Calculations with PBEsol, run in VASP 6.6.1, provide the Poisson's ratio, formation energy and electronic permittivity of the 13 crystals of space group Cc in the table below.

```
crystal    Poisson's ratio  formation energy (eV/atom)  electronic relative permittivity
Si2CSO              0.1536                      -0.869                             5.321
TiSiN2O             0.3193                      -1.795                             4.826
AlGaSe3             0.2352                      -0.680                             7.470
Mg2SiGeO6           0.2427                      -2.577                             3.164
ZrSiN2O             0.3377                      -1.895                             4.402
SiO2                0.0496                      -2.884                             2.205
ZnBeCdTe3           0.2967                      -0.353                             8.517
AlGaS3              0.2158                      -0.870                             5.663
Al3AsP2             0.2738                      -0.525                             8.726
SiGeP2O             0.1333                      -0.606                             9.130
In2S3               0.2652                      -0.555                             6.223
Ti2N2O              0.3165                      -1.973                            12.121
TiGeN2O             0.3005                      -1.254                             4.914
```

The Poisson's ratio ranges from 0.0496 for SiO2 to 0.3377 for ZrSiN2O. We find no clear pattern between the Poisson's ratio and the formation energy in these crystals. If we average over the 4 crystals that contain nitrogen, we obtain a Poisson's ratio of 0.3185. The remaining crystals give 0.2073.